Calculations with PBEsol+U, carried out in VASP 6.6.1, gave the density of states near the Fermi level and work function of 13 films that contain oxygen shown in the table. These calculations were performed on structures previously relaxed with PBEsol.

| crystal | crystal structure | film | DOS within 0.2 eV of the Fermi level (states/eV per atom) | work function (eV) |
|---|---|---|---|---|
| V2O3(0001) | R-3c | 4.7 Å | 0.51 | 2.906 |
| Ti2CO(11-20) | R-3m | 9.0 Å | 0.34 | 3.270 |
| Sr2CrO4(001) | I4/mmm | 18.8 Å | 0.44 | 3.378 |
| TiO(11-20) | WC type | 4.2 Å | 1.08 | 3.569 |
| NbVO4(010) | Pmma | 7.8 Å | 0.33 | 4.276 |
| TiNbO4(100) | – | 10 Å, O at the surface | 0.31 | 4.806 |
| Ti3Nb3Se2O10(100) | – | 10 Å, Se at the surface | 0.32 | 5.099 |
| TiIr2WO8(001) | Immm | 9.8 Å | 0.32 | 5.215 |
| WMoO4(010) | Cmmm | 14.0 Å | 0.36 | 5.230 |
| Ti3Nb3S2O10(100) | – | 10 Å, S at the surface | 0.34 | 5.292 |
| TiRuO4(100) | Cmmm | 6.5 Å | 0.69 | 5.758 |
| TiIrO4(010) | Cmmm | 12.9 Å | 0.49 | 5.810 |
| VO2(100) | – | 9 Å, O at the surface | 0.25 | 5.900 |

Of the crystals in the table, TiO(11-20) had the highest density of states near the Fermi level (1.08 states/eV per atom) and VO2(100) the lowest density of states near the Fermi level (0.25 states/eV per atom). The work function and the density of states near the Fermi level did not show any consistent trend with respect to each other in this set.